## Band gaps across crystals of space group P4_2/mnm

Below are band gaps of 11 crystals of space group P4_2/mnm. None of the values is measured. They were computed in the unnamed plane-wave code with PBE. Mean atomic mass is derived from the formula. It is not an output of the calculations.

\begin{tabular}{lrr}
\hline
crystal & band gap (eV) & mean atomic mass (u) \\
\hline
HfO2 & 3.90 & 70 \\
MgS & 3.34 & 28 \\
MgC2 & 2.60 & 16 \\
CdS & 1.20 & 72 \\
CdTe & 0.71 & 120 \\
ZrS2 & 0.49 & 52 \\
Al3BN2 & 0.00 & 20 \\
Si2Ge3 & 0.00 & 55 \\
GaSi2S2 & 0.00 & 38 \\
Zr2C & 0.00 & 65 \\
PtS2 & 0.00 & 86 \\
\hline
\end{tabular}

In this set, the band gap does not follow the mean atomic mass in any clear way.